**Calculated formation energy and lattice parameter a of crystals of space group R3m that contain antimony**

For 11 crystals of space group R3m that contain antimony, the table gives the formation energy and lattice parameter a as AM05 calculations in SIESTA yield them. The formula alone determines the mean atomic mass, so this column is not a calculated result.

```
crystal       formation energy (eV/atom)  a (Å)  mean atomic mass (u)
Al2Ga3Sb3As2                      -0.197  4.239                    78
In2SbAs                           -0.153  4.494                   107
Ga4InSb4As                        -0.140  4.355                    96
In2SbP                            -0.105  4.413                    96
BiSb                              -0.013  4.461                   165
Sb3As                              0.004  4.226                   110
AuSbAsCl                           0.028  3.799                   107
SbTe3                              0.047  4.144                   126
AuSbAsBr                           0.050  3.833                   118
AuSbAsI                            0.101  4.029                   130
InB4Sb4As                          0.328  3.575                    72
```

InB4Sb4As has the smallest lattice parameter a of the set and In2SbAs the largest, with 3.575 Å and 4.494 Å. The table shows a tendency for the lattice parameter a to decrease as the formation energy increases.

BiSb and Al2Ga3Sb3As2 run against this trend: BiSb has the higher formation energy (-0.013 eV/atom against -0.197 eV/atom), yet its lattice parameter a is larger, 4.461 Å against 4.239 Å. Another pair runs against the tendency. Although AuSbAsI shows the higher formation energy (0.101 eV/atom, compared with 0.028 eV/atom for AuSbAsCl), its lattice parameter a of 4.029 Å is larger than that of AuSbAsCl (3.799 Å). Replacing one element by the next in its group raises the lattice parameter a each time: AuSbAsCl 3.799 Å, AuSbAsBr 3.833 Å, AuSbAsI 4.029 Å.

Calculations like these do not establish that every crystal here can be made. Several exist only on paper.